Calculated band gap and ionisation energy of films that contain iodine

Collected here are the band gap and ionisation energy of 8 films that contain iodine, as obtained from HSEsol calculations in VASP. Prior to the calculations reported here, each structure was relaxed with PBE.

```
crystal       crystal structure                     film  band gap (eV)  ionisation energy (eV)
CsI(110)                      –  11 Å, Cs at the surface            4.4                   5.920
KI(110)               CsCl type                   15.4 Å            3.9                   5.760
CsPbI3(010)                Pnma                    7.3 Å            3.5                   6.808
Y3C2I(11-20)              P-3m1                    3.7 Å            0.4                   2.359
CsKI2(110)                    –   11 Å, K at the surface            4.2                   6.173
CsTlI2(110)                   –  11 Å, Tl at the surface            3.6                   6.444
CsRbI2(110)                   –  11 Å, Rb at the surface            4.3                   6.057
BiSeI(010)                 Pnma                    4.2 Å            2.8                   6.615
```

At one end of the range lies CsPbI3(010), with an ionisation energy of 6.808 eV. At the other lies Y3C2I(11-20), with 2.359 eV. Here, band gap and ionisation energy vary without any clear connection between them.